We calculated the band gap, longitudinal speed of sound and Poisson's ratio of 10 crystals that contain sulfur with PBEsol+D3, running the calculations in SIESTA. The table gathers the results. It is common for PBEsol+D3 to give band gaps below the measured values.

| crystal | band gap (eV) | longitudinal speed of sound (km/s) | Poisson's ratio |
|---|---|---|---|
| Li2S (Pnma) | 3.70 | 6.9 | 0.2370 |
| Li2S (antifluorite) | 3.27 | 7.4 | 0.1966 |
| Li2S (P6_3/mmc) | 2.79 | 6.6 | 0.2509 |
| SrCaS2 (P4/mmm) | 2.20 | 5.8 | 0.2293 |
| MgCdS2 (R3m) | 2.03 | 4.9 | 0.3791 |
| CdZnS2 (R3m) | 1.53 | 4.8 | 0.3624 |
| LiInS2 (R-3m) | 1.52 | 5.2 | 0.2090 |
| Zn4SO3 (P-43m) | 0.53 | 6.0 | 0.3676 |
| Zn4TeS3 (P3m1) | 0.41 | 4.8 | 0.3488 |
| CdHgSeS (P3m1) | 0.19 | 3.6 | 0.4088 |

Of all the crystals listed, Li2S (Pnma) has the largest band gap and CdHgSeS the smallest band gap, with 3.70 eV and 0.19 eV. A crystal with a higher longitudinal speed of sound will, more often than not, also have a larger band gap. The trend breaks for Zn4SO3 and MgCdS2: Zn4SO3 has a higher longitudinal speed of sound (6.0 km/s, against 4.9 km/s for MgCdS2), but the band gap of Zn4SO3 is smaller, at 0.53 eV against 2.03 eV. Splitting the table helps here. Crystals that contain lithium, 4 in all, average 2.82 eV in band gap, and the rest average 1.15 eV.